This table contains elastic constant C12 and shear modulus of 17 crystals that contain barium, computed at the MACE-MPA-0 level with MACE.

\begin{tabular}{lrr}
\hline
crystal & C12 (GPa) & shear modulus (GPa) \\
\hline
Ba2ScTaO6 (P4/mmm) & 90.6 & 90.9 \\
Ba2SnPbO6 (Fm-3m) & 67.6 & 67.3 \\
BaNbO3 (cubic perovskite) & 90.9 & 71.5 \\
Ba4TaNbAl2O12 (I4/mmm) & 75.6 & 94.2 \\
BaAuBi (P6\_3/mmc) & 30.9 & 19.4 \\
BaSrNbO4 (I4mm) & 41.5 & 30.9 \\
BaRu2PbO6 (P4/mmm) & 134.3 & 55.7 \\
Ba3Ga2O6 (I4/mmm) & 100.7 & 43.1 \\
Ba2CrSi2O8 (P4bm) & 86.0 & 33.9 \\
BaSnTe2 (R-3m) & 17.0 & 18.8 \\
Ba2ScBiO6 (P4/mmm) & 47.2 & 66.7 \\
BaLi9Co2 (P6/mmm) & 13.4 & 10.3 \\
BaCd2SbP (P3m1) & 32.5 & 20.9 \\
BaNb2O6 (P-31m) & 98.3 & 34.8 \\
BaCoPtAs2 (I-4m2) & 20.8 & 22.8 \\
Ba2NbBiO6 (P4/mmm) & 53.2 & 49.6 \\
BaFe2BiP (I4mm) & 30.3 & 32.0 \\
\hline
\end{tabular}

Crystals with a higher elastic constant C12 mostly have a higher shear modulus as well. Not all crystals follow this pattern. For BaRu2PbO6, the elastic constant C12 is 134.3 GPa and thus higher than the 75.6 GPa of Ba4TaNbAl2O12, while the shear modulus of BaRu2PbO6 (55.7 GPa) is lower than that of Ba4TaNbAl2O12 (94.2 GPa).

The highest elastic constant C12 in the table is found for BaRu2PbO6 (134.3 GPa), the lowest for BaLi9Co2 (13.4 GPa). The 11 crystals that contain oxygen have a mean elastic constant C12 of 80.5 GPa, against 24.1 GPa for the remaining crystals. Calculations of this kind leave open whether all of these crystals can be made, and some of them exist only on paper.